### The defect formation energy and maximum shift of a host atom of hydrogen interstitials

The table below gives the defect formation energy and maximum shift of a host atom of 8 hydrogen interstitials. All values come from MACE-MPA-0+D3(BJ) calculations carried out in MACE.

| crystal | crystal structure | defect | defect formation energy (eV) | max. shift of a host atom (Å) |
|---|---|---|---|---|
| CaF2 | I4/mmm | H interstitial, +1.5% biaxial strain in the (001) plane, cell of 25 atoms | 2.16 | 0.067 |
| Si3N4 | P31c | H interstitial, cell of 29 atoms | 0.46 | 0.194 |
| Sb2TeSe2 | R-3m | H interstitial, +1% biaxial strain in the (0001) plane, cell of 36 atoms | 0.48 | 0.202 |
| GaInS2 | P-6m2 | H interstitial, cell of 33 atoms | 0.40 | 0.219 |
| Mg4SiSnO8 | F-43m | H interstitial, cell of 29 atoms | 0.58 | 0.243 |
| TeO2 | P4_12_12 | H interstitial, cell of 25 atoms | -0.33 | 0.262 |
| K3TaNb2O9 | Amm2 | H interstitial, cell of 31 atoms | -0.08 | 0.274 |
| Zr3GeO8 | Cmmm | H interstitial, cell of 25 atoms | -0.68 | 0.305 |

For the defect formation energy, the H interstitial in CaF2 marks the upper end of the table at 2.16 eV, and the H interstitial in Zr3GeO8 marks the lower end at -0.68 eV. A higher defect formation energy tends to go with a smaller maximum shift of a host atom in this table. The H interstitial in Mg4SiSnO8 and the H interstitial in Si3N4 depart from the trend. With a defect formation energy of 0.58 eV, the H interstitial in Mg4SiSnO8 exceeds the H interstitial in Si3N4 (0.46 eV), yet the maximum shift of a host atom of the H interstitial in Mg4SiSnO8, 0.243 Å, is larger than that of the H interstitial in Si3N4, 0.194 Å. A mean defect formation energy of -0.13 eV characterizes the 4 crystals that contain oxygen, compared with 0.88 eV for the others.

Each defect is neutral, and its energy counts atoms as exchanged with the pure elements.